## Crystals that contain chromium and their net spin moment per atom, density of states near the Fermi level and degree of spin polarisation near the Fermi level

The table below lists the net spin moment per atom, density of states near the Fermi level and degree of spin polarisation near the Fermi level of 10 crystals that contain chromium, calculated with LDA in VASP 6.6.1. Before these calculations, the structures had been relaxed with a different method, PBEsol.

| crystal | structure | net moment per atom (μB) | DOS within 0.2 eV of the Fermi level (states/eV per atom) | degree of spin polarisation (%) |
|---|---|---|---|---|
| LaCrGe3 | P6_3/mmc | 0.24 | 0.40 | 36.85 |
| Cr3Si4As2 | C222 | 0.14 | 0.73 | 30.32 |
| MnCrB8 | C2/m | 0.04 | 0.22 | 29.22 |
| Cr2SbTe | P-6m2 | 1.41 | 0.69 | 26.14 |
| Cr3Fe3Ni2C2 | P-4m2 | 0.51 | 1.28 | 16.72 |
| MnCrSb2 | Pnnm | 1.26 | 0.66 | 15.79 |
| CrPtTe2 | P-3m1 | 0.74 | 0.67 | 7.44 |
| MnCrB7C | Pm | 0.04 | 0.32 | 6.72 |
| ZrTiCrN3 | P3m1 | 0.30 | 0.42 | 6.09 |
| Hf2Ti2CrN5 | Imm2 | 0.21 | 0.43 | 0.07 |

There is no clear tendency between degree of spin polarisation near the Fermi level and density of states near the Fermi level among these crystals. Start with the extremes: the degree of spin polarisation near the Fermi level is highest for LaCrGe3, at 36.85 %, and lowest for Hf2Ti2CrN5, at 0.07 %.